This table reports calculated work function and density of states near the Fermi level for 8 films with (100) faces that contain silicon. All values come from PBEsol calculations performed in Quantum ESPRESSO.

```
crystal         crystal structure                    film  work function (eV)  DOS within 0.2 eV of the Fermi level (states/eV per atom)
WMoSi4(100)                  C2/m                  15.7 Å                4.52                                                      0.304
Cu3Ag3Si2(100)                  –  7 Å, Ag at the surface                4.73                                                      0.360
Ru2SiC(100)                  P2_1                   4.4 Å                4.54                                                      0.383
ZrHfSiGe(100)              Pmn2_1                   5.7 Å                3.83                                                      0.404
Ni3SiGe2(100)                   –  8 Å, Si at the surface                4.82                                                      0.539
NbWSi4(100)                     –  8 Å, Si at the surface                4.29                                                      0.576
Co5Si3Ge2(100)               C2/m                  17.9 Å                4.77                                                      0.637
BaLa2Si3(100)                   –  7 Å, La at the surface                3.50                                                      1.169
```

Of all entries, Ni3SiGe2(100) has the largest work function and BaLa2Si3(100) the smallest work function, at 4.82 eV and 3.50 eV respectively. No consistent tendency in the work function can be read from the density of states near the Fermi level for this set of crystals.